For 11 crystals that contain yttrium, the table gives the densities of states near the Fermi level. The values come from calculations with SCAN, carried out in VASP. The calculations start from structures relaxed with another method, PBE. The column of mean atomic masses is taken from the formulas rather than computed.

<table>
<tr><th>crystal</th><th>structure</th><th>DOS within 0.2 eV of the Fermi level (states/eV per atom)</th><th>mean atomic mass (u)</th></tr>
<tr><td>YGa2Ni2C</td><td>I4/mmm</td><td>0.440</td><td>59.6</td></tr>
<tr><td>Y4MgScOs2</td><td>R-3m</td><td>0.680</td><td>100.7</td></tr>
<tr><td>LaYTi2O6</td><td>Pm</td><td>0.172</td><td>42.0</td></tr>
<tr><td>YHfCoNi</td><td>Pmc2_1</td><td>0.731</td><td>96.3</td></tr>
<tr><td>YTlGe</td><td>Cmcm</td><td>0.508</td><td>122.0</td></tr>
<tr><td>YInSb2N4</td><td>Pmm2</td><td>0.141</td><td>62.9</td></tr>
<tr><td>YAlGe</td><td>Cmcm</td><td>0.255</td><td>62.8</td></tr>
<tr><td>YNi2P2C</td><td>I4/mmm</td><td>0.486</td><td>46.7</td></tr>
<tr><td>BaYAs</td><td>I4/mmm</td><td>0.912</td><td>100.4</td></tr>
<tr><td>YTaS2</td><td>R-3m</td><td>0.769</td><td>83.5</td></tr>
<tr><td>Y3TiN4</td><td>Pm-3m</td><td>0.214</td><td>46.3</td></tr>
</table>

Among these crystals, BaYAs reaches the highest density of states near the Fermi level. The crystal with the lowest density of states near the Fermi level is YInSb2N4. On the whole, the crystals with the higher density of states near the Fermi level are also those with the higher mean atomic mass. One exception is YNi2P2C. Its density of states near the Fermi level of 0.486 states/eV per atom exceeds the 0.141 states/eV per atom of YInSb2N4, but its mean atomic mass (46.7 u) is lower than that of YInSb2N4 (62.9 u).